Crystals that contain chlorine: refractive index and band gap

The table lists refractive index and band gap for 7 crystals that contain chlorine. All values were calculated with LDA in VASP. The structures were relaxed beforehand with PBEsol.

\begin{tabular}{lrrr}
\hline
crystal & structure & long-wavelength refractive index & band gap (eV) \\
\hline
K2BrCl & P4/mmm & 1.593 & 4.4 \\
KCl & rock salt & 1.556 & 4.8 \\
K4Br3Cl & Pm-3m & 1.611 & 4.2 \\
K4BrCl3 & Pm-3m & 1.575 & 4.6 \\
Cs4Br3Cl & Im-3m & 1.779 & 4.4 \\
K4Br3Cl & Im-3m & 1.715 & 3.9 \\
Rb4Br3Cl & Im-3m & 1.724 & 4.0 \\
\hline
\end{tabular}

- Band gap and refractive index run in opposite directions, as a rule. A larger band gap mostly comes with a lower refractive index.
- Cs4Br3Cl breaks the tendency. With 4.4 eV, its band gap is larger than the 3.9 eV of K4Br3Cl (Im-3m). Its refractive index of 1.779 is higher than the 1.715 of K4Br3Cl (Im-3m).
- Going down a group gives K4Br3Cl (Im-3m) 3.9 eV, Rb4Br3Cl 4.0 eV, Cs4Br3Cl 4.4 eV. The band gap goes up every time.
- The band gap ranges from 3.9 eV for K4Br3Cl (Im-3m) to 4.8 eV for KCl.